The table lists the band gaps of 11 crystals of space group P2_1/c, calculated with PBE in Quantum ESPRESSO. The structures used here had been relaxed with PBEsol in a previous step. The mean atomic mass is derived from the composition and does not depend on the calculations.

```
crystal  band gap (eV)  mean atomic mass (u)
YNbO4            2.250                    41
ZrO2             3.660                    41
HfNbO4           0.000                    56
TaNbO4           0.000                    56
TaMoO4           0.000                    57
BiSbO4           1.545                    66
ZrHfS4           0.389                    66
HfO2             4.179                    70
TaNO             1.941                    70
PdSeS            0.000                    72
PtSeS            0.869                   102
```

Within this set, knowing the band gap of a crystal says little about its mean atomic mass.

Measured band gaps are usually larger than those calculated with PBE.